### Calculated values of Fermi velocity and degree of spin polarisation near the Fermi level for a set of crystals that contain platinum

For this table we calculated the Fermi velocity and degree of spin polarisation near the Fermi level of 11 crystals that contain platinum, using AM05 as implemented in SIESTA. The geometries going into these calculations come from a prior relaxation with PBEsol.

| crystal | structure | mean Fermi velocity (×10⁵ m/s) | degree of spin polarisation (%) |
|---|---|---|---|
| FePt | P4/mmm | 5.183 | 38 |
| FePt | CsCl type | 3.010 | 82 |
| Mn2PdPt | Pmmm | 5.283 | 30 |
| Co2NiPt | I4/mmm | 2.989 | 69 |
| Fe2PdPt | Pmmm | 4.478 | 47 |
| NiPt | WC type | 2.417 | 75 |
| FePt | R-3m | 4.405 | 50 |
| CoPt | Pmma | 3.143 | 60 |
| FeCo2Pt | Pmm2 | 2.603 | 55 |
| CoNiPt2 | Pmmm | 3.127 | 46 |
| Co2PdPt | Pmmm | 3.003 | 70 |

If you sort by degree of spin polarisation near the Fermi level, FePt (CsCl type) comes out on top with 82 %, while Mn2PdPt sits at the bottom with 30 %. On the whole, degree of spin polarisation near the Fermi level and Fermi velocity move in opposite directions here: a higher degree of spin polarisation near the Fermi level usually comes with a lower Fermi velocity. One exception is FePt (CsCl type). Its degree of spin polarisation near the Fermi level is higher than that of FeCo2Pt (82 % against 55 %), yet its Fermi velocity is higher (3.010 ×10⁵ m/s against 2.603 ×10⁵ m/s). FePt (R-3m) likewise does not follow the tendency when set against CoNiPt2. With 50 %, its degree of spin polarisation near the Fermi level is higher than the 46 % of CoNiPt2, while its Fermi velocity is higher, at 4.405 ×10⁵ m/s compared with 3.127 ×10⁵ m/s.